This table lists the formation energy, mean nearest-neighbour distance and density of states near the Fermi level of 9 crystals that contain antimony, calculated with LDA in CP2K.

| crystal | structure | formation energy (eV/atom) | mean nearest-neighbour distance (Å) | DOS within 0.2 eV of the Fermi level (states/eV per atom) |
|---|---|---|---|---|
| AlInSb2N4 | P-4m2 | 0.09 | 2.095 | 0.38 |
| In4SbP2N | R3m | 0.00 | 2.418 | 0.11 |
| Ga4Sb3P | P-43m | −0.17 | 2.484 | 0.02 |
| AlSb2P3 | P-3m1 | −0.01 | 2.649 | 0.35 |
| AlIn4Sb4P | P4mm | 0.11 | 2.801 | 0.44 |
| AlSb | Cm | 0.07 | 2.803 | 0.47 |
| Al4Sb3As | Cmmm | 0.16 | 2.863 | 0.45 |
| GeSb2Te4 | R-3m | 0.00 | 2.976 | 0.33 |
| Sn3Sb | Pmmm | 0.06 | 3.010 | 0.53 |

Crystals with a higher formation energy tend to have a higher density of states near the Fermi level as well, although the relation is not strict. One case that departs from this is AlIn4Sb4P, whose formation energy of 0.11 eV/atom exceeds the 0.06 eV/atom of Sn3Sb, while its density of states near the Fermi level of 0.44 states/eV per atom is lower than the 0.53 states/eV per atom of Sn3Sb.

Averaged over the 5 crystals that contain aluminium, the formation energy is 0.08 eV/atom, while the remaining crystals average −0.03 eV/atom. Of the crystals listed, Al4Sb3As has the highest formation energy (0.16 eV/atom) and Ga4Sb3P the lowest (−0.17 eV/atom).